Survey of band gaps in crystals that contain tin

This table brings together the band gaps of 10 crystals that contain tin. The numbers come from calculations with SCAN in VASP 6.6.1. Mean atomic masses are included for reference. They come from the formulas, not from the calculations.

```
crystal             band gap (eV)  mean atomic mass (u)
Cs2SnI6 (Fm-3m)              0.36                 127.3
Ni2AgSn (F-43m)              0.00                  86.0
Ni2RuSn (Heusler)            0.00                  84.3
Ge9Sn (Imm2)                 0.00                  77.2
SiSn (zinc blende)           0.73                  73.4
HfRuSn2O6 (Fm-3m)            0.00                  61.3
SnSO (P2_13)                 0.53                  55.6
Ti2SnPbO6 (I4mm)             1.46                  51.8
TiSnO4 (Cc)                  4.40                  38.4
Si13Sn (R3)                  0.82                  34.6
```

- For the 4 entries that contain oxygen, the mean band gap comes to 1.60 eV, while the remaining crystals average 0.32 eV.
- Crystals with a higher mean atomic mass mostly have a smaller band gap, though the trend is not strict.
- Not every crystal fits, though. Cs2SnI6 has a mean atomic mass of 127.3 u against 77.2 u for Ge9Sn, but its band gap, at 0.36 eV, is larger than the 0.00 eV of Ge9Sn.